The following table gives calculated formation energy and density for 18 crystals of space group F-43m. The calculations used PBE and were carried out in VASP. The mean atomic mass in the table is not a calculated result. It follows directly from the formula. Be aware that PBE usually overestimates volumes a little, so the densities come out slightly low.

```
crystal      formation energy (eV/atom)  mean atomic mass (u)  density (g/cm³)
CsRbKScH6                        -0.279                 30.85            2.550
Li4ZnCdCl8                       -1.529                 34.94            2.719
Li2AlAg                          -0.256                 37.18            3.940
BaSeO4                           -1.504                 46.72            4.050
BaInCuH6                         -0.011                 35.75            4.494
Li5Nb4O8                         -2.071                 31.43            5.461
BaSrFeBiSe6                      -0.704                 96.36            5.585
ZnGa4CdO8                        -1.689                 41.76            6.068
MoTeS                            -0.530                 85.20            6.178
CaZnRh4O8                        -1.166                 46.08            6.298
SrLaCuTeO6                       -1.914                 51.37            6.420
MgCu4Sn                          -0.128                 66.20            7.410
Ta4FeTe4Se4                      -0.476                123.53            8.108
TaRuGePbO6                       -1.469                 65.78            8.557
Cu2PdSn                          -0.169                 88.06            9.546
TiTaNi4                          -0.290                 77.26           10.065
VFeIrGe                          -0.217                 92.91           11.565
GaFeNiPt                         -0.268                 94.84           11.691
```

Of the crystals listed, GaFeNiPt has the highest density (11.691 g/cm³) and CsRbKScH6 has the lowest density (2.550 g/cm³). Sorting by mean atomic mass and by density gives broadly similar orders, since crystals with a higher mean atomic mass tend to have a higher density. When BaSrFeBiSe6 and TaRuGePbO6 are compared, the tendency is reversed: BaSrFeBiSe6 has the higher mean atomic mass, 96.36 u against 65.78 u, yet its density is lower, 5.585 g/cm³ against 8.557 g/cm³. Although the atoms of BaSrFeBiSe6 are heavier than those of TaRuGePbO6, BaSrFeBiSe6 has the lower density. Its volume per atom is 28.6 Å³, compared with 12.8 Å³ for TaRuGePbO6, and since density is mean atomic mass over volume per atom, this difference in volume decides the comparison. For the 4 crystals that contain iron, the mean density comes to 9.237 g/cm³. For all others it comes to 5.983 g/cm³. Although the mean atomic mass of BaSrFeBiSe6 (96.36 u) almost matches that of GaFeNiPt (94.84 u), the density does not: 5.585 g/cm³ against 11.691 g/cm³.